**Films with (10-10) faces: surface energy and mean nearest-neighbour distance**

The table lists surface energy and mean nearest-neighbour distance for 13 films with (10-10) faces, calculated with PET-OMAD-S+D3(BJ) in UPET.

\begin{tabular}{lrrrr}
\hline
crystal & crystal structure & film & surface energy (J/m²) & mean nearest-neighbour distance (Å) \\
\hline
CdS(10-10) & wurtzite & 10.7 Å & 0.604 & 2.457 \\
InAs(10-10) & wurtzite & 3.7 Å & 0.642 & 2.594 \\
ZnS(10-10) & wurtzite & 16.4 Å & 0.746 & 2.270 \\
GaAs(10-10) & wurtzite & 13.9 Å & 0.858 & 2.409 \\
InP(10-10) & wurtzite & 10.8 Å & 0.868 & 2.493 \\
SrNiO3(10-10) & P6\_3mc & 13.9 Å & 0.997 & 1.998 \\
Al6SbAs3P2(10-10) & P31m & 6.0 Å & 1.085 & 2.381 \\
AlP(10-10) & wurtzite & 6.6 Å & 1.151 & 2.293 \\
ZnO(10-10) & wurtzite & 8.4 Å & 1.302 & 1.896 \\
InCuO2(10-10) & R-3m & 3.8 Å & 1.425 & 1.905 \\
GaN(10-10) & wurtzite & 5.5 Å & 2.006 & 1.844 \\
AlGa5N6(10-10) & P31m & 9.5 Å & 2.274 & 1.881 \\
ScGaN2(10-10) & R-3m & 3.6 Å & 2.308 & 1.978 \\
\hline
\end{tabular}

The highest surface energy in the table belongs to ScGaN2(10-10), at 2.308 J/m². At the other end is CdS(10-10), with 0.604 J/m². In most pairs, the crystal with the higher surface energy has the smaller mean nearest-neighbour distance. Compare InP(10-10) with ZnS(10-10). With 0.868 J/m², InP(10-10) has a higher surface energy than ZnS(10-10) (0.746 J/m²), and still its mean nearest-neighbour distance of 2.493 Å is larger than that of ZnS(10-10), which is 2.270 Å. Of the crystals in the table, 3 contain nitrogen. Their mean surface energy is 2.196 J/m², and that of the others is 0.968 J/m².